This memo covers 9 films that contain strontium. Their work function and surface energy come from PBEsol calculations run in Quantum ESPRESSO 7.5 and are given in the table that follows.

| crystal | crystal structure | film | work function (eV) | surface energy (J/m²) |
|---|---|---|---|---|
| Sr2Ge(010) | Pnma | 10.2 Å | 2.73 | 0.6 |
| SrRu2As2(100) | I4/mmm | 8.3 Å | 4.07 | 1.6 |
| Ba4Sr(100) | I4/m | 5.4 Å | 2.41 | 0.4 |
| Sr2CrO4(001) | I4/mmm | 12.6 Å | 2.54 | 0.7 |
| Sr2CdPt2(100) | Immm | 6.8 Å | 3.27 | 0.9 |
| SrPd2Ge2(100) | I4/mmm | 4.4 Å | 3.76 | 1.0 |
| SrCaCdPt2(010) | Imm2 | 11.7 Å | 3.30 | 1.0 |
| Sr3P2(10-10) | P-3m1 | 4.4 Å | 2.73 | 1.1 |
| SrLa(11-20) | WC type | 9.6 Å | 2.65 | 0.6 |

The largest work function in the table belongs to SrRu2As2(100), and the smallest work function belongs to Ba4Sr(100). The table shows a positive tendency between work function and surface energy. A larger work function mostly comes with a higher surface energy. A counterexample: Sr2Ge(010) (work function 2.73 eV, surface energy 0.6 J/m²) and Sr2CrO4(001) (work function 2.54 eV, surface energy 0.7 J/m²). The work function of Sr2Ge(010) is larger, yet its surface energy is lower.